The table below lists the band gap and ionisation energy of 9 films with (100) faces, calculated with PBE in Quantum ESPRESSO 7.5.

```
crystal           crystal structure             film  band gap (eV)  ionisation energy (eV)
BaClF(100)                   P4/nmm            4.4 Å           5.58                   7.393
CsAlBr4(100)                   Pnma           12.6 Å           4.33                   6.790
Sr2ZrHfO6(100)                 I4/m           11.6 Å           3.85                   5.956
Ge3Sn(100)                   Pmn2_1  4.2 Å, H-capped           2.44                   5.364
Al2GaAs2P(100)                I-4m2            4.0 Å           1.82                   5.493
Mg5ZnO6(100)                   C2/m            9.0 Å           1.60                   4.443
In2TeS(100)                  Pmn2_1            8.5 Å           1.16                   5.305
Cd3Hg2Te4Se(100)              I-4m2            7.0 Å           0.97                   5.128
GaIn2As2P(100)                 Imm2            6.3 Å           0.54                   4.989
```

The ionisation energy and the band gap broadly move together. A crystal with a higher ionisation energy will usually have a larger band gap, though not always. Compare Cd3Hg2Te4Se(100) with Mg5ZnO6(100): Cd3Hg2Te4Se(100) has the higher ionisation energy (5.128 eV against 4.443 eV) but the smaller band gap (0.97 eV against 1.60 eV).